Consider the following 9 crystals of space group P2/m that contain tellurium. Their volume per atom and lattice parameter b were calculated using SIESTA 5.4.2 at the LDA level, and the results are given in the table.

```
crystal      volume per atom (Å³)  b (Å)
ZrTiTe4                    26.722   3.78
TaBiTe4                    29.539   3.85
BiSbTeSe2                  28.793   4.18
TiPtTe4                    25.480   3.89
BiSbTe3                    32.311   4.33
LiInBi8Te14                31.541   4.36
ZrSnTe4                    29.711   3.89
Bi4Te3Se3                  30.663   4.27
ZrSnTe2Se2                 28.151   3.81
```

No crystal in the table exceeds the lattice parameter b of LiInBi8Te14, which is 4.36 Å, and none falls below that of ZrTiTe4, which is 3.78 Å. As a general tendency, where the volume per atom is larger, the lattice parameter b is larger too. Compare ZrSnTe2Se2 with TiPtTe4: ZrSnTe2Se2 has the larger volume per atom, 28.151 Å³ as against 25.480 Å³, and yet its lattice parameter b (3.81 Å) is smaller than that of TiPtTe4 (3.89 Å). Splitting the table, the mean lattice parameter b is 4.20 Å for the 5 crystals that contain bismuth and 3.84 Å for the remaining ones.